For 12 point defects in crystals that contain selenium, the maximum gap near the Fermi level and distance to the site's neighbours were computed at the PBE level with the unnamed plane-wave code. The table gives the results.

```
crystal        crystal structure                                              defect  max. gap near the Fermi level (eV)  mean distance to neighbours (Å)
PbSe                   rock salt                           P-doped, cell of 32 atoms                                0.26                           2.9758
AlCuSeS                       Cm  25% Cl, −2.25% biaxial strain in the (11-20) plane                                0.27                           2.8892
Mg4ZnHgSe2S4                  Cm                           I-doped, cell of 24 atoms                                1.14                           2.9365
BeCdTeSe                    P3m1                          Br-doped, cell of 36 atoms                                1.17                           2.8175
Bi2Sb2Te2SeS3                  –                                     12.5% Si, sheet                                0.46                           2.1766
CdHg4TeSe4                  Imm2                          Sb-doped, cell of 30 atoms                                0.32                           2.8139
TiSn3SeS7                      –                                     11.1% Sb, sheet                                0.38                           2.5876
WMoSe4                         –                   Sb-doped, sheet, cell of 36 atoms                                0.52                           2.7360
Ge4SeS3                       Cm                          Ga-doped, cell of 32 atoms                                0.50                           2.8498
SnSe2                      I-42d                          Cl-doped, cell of 30 atoms                                0.66                           2.7272
Zn2Cd2TeSe3                 Pmm2                          Sb-doped, cell of 32 atoms                                0.37                           2.6728
Pb6Te2SeS3                  P2/m                          Ag-doped, cell of 24 atoms                                0.50                           3.1125
```

Knowing the maximum gap near the Fermi level of a crystal here says little about its distance to the site's neighbours. The maximum gap near the Fermi level spans from 0.26 eV for P-doped PbSe to 1.17 eV for Br-doped BeCdTeSe.